## Numerical experiment: ionisation energy, electron affinity and band gap of single layers

PBE+D3 calculations in Quantum ESPRESSO 7.5 supplied the ionisation energy, electron affinity and band gap of the 10 single layers in the following table. The structures used here come from an earlier relaxation carried out with PBE+D3(BJ).

| crystal | ionisation energy (eV) | electron affinity (eV) | band gap (eV) |
|---|---|---|---|
| CaHBr | 6.863 | 2.620 | 4.24 |
| ZnCdCl4 | 7.850 | 3.751 | 4.10 |
| LaIO | 6.538 | 3.074 | 3.46 |
| SbBr3 | 6.664 | 4.185 | 2.48 |
| InS | 6.414 | 4.551 | 1.86 |
| Bi2Te2S | 5.388 | 4.415 | 0.97 |
| BiSbTeSe2 | 5.578 | 4.677 | 0.90 |
| Sb2TeSe2 | 5.415 | 4.561 | 0.85 |
| BiSbTe3 | 5.044 | 4.221 | 0.83 |
| SnSe2 | 5.959 | 5.201 | 0.76 |

Sorting the table by electron affinity shows the band gap decreasing for the most part. The tendency fails for InS relative to BiSbTe3: the electron affinity is larger for InS (4.551 eV, as against 4.221 eV), whereas the band gap is larger (1.86 eV, as against 0.83 eV).